# Table of mean nearest-neighbour distance and surface energy for films with (010) faces

Below are 7 films with (010) faces. Their mean nearest-neighbour distance and surface energy were computed at the PET-OMAD-S level with UPET.

\begin{tabular}{lrrrr}
\hline
crystal & crystal structure & film & mean nearest-neighbour distance (Å) & surface energy (J/m²) \\
\hline
MgZnO2(010) & Cmmm & 11.8 Å & 1.918 & 3.242 \\
Zr2HfTiN2(010) & Amm2 & 11.5 Å & 2.150 & 2.118 \\
WP2(010) & Cmc2\_1 & 16.7 Å & 2.273 & 1.450 \\
ZrSn2(010) & Fddd & 12.1 Å & 2.941 & 1.259 \\
Cu2AgSn(010) & P2\_1/m & 8.7 Å & 2.624 & 0.913 \\
Pb2TeS(010) & C2/m & 17.6 Å & 2.866 & 0.315 \\
BeCd4Te3Se2(010) & Cm & 4.3 Å & 2.489 & 0.251 \\
\hline
\end{tabular}

Of all the crystals, MgZnO2(010) has the highest surface energy, with 3.242 J/m². At the other end stands BeCd4Te3Se2(010), with 0.251 J/m². A tendency appears when we sort by the surface energy. As the surface energy becomes higher, the mean nearest-neighbour distance mostly becomes smaller. ZrSn2(010) and BeCd4Te3Se2(010) run against this tendency. Although ZrSn2(010) has the higher surface energy (1.259 J/m², compared with 0.251 J/m² for BeCd4Te3Se2(010)), its mean nearest-neighbour distance of 2.941 Å is larger than the 2.489 Å of BeCd4Te3Se2(010).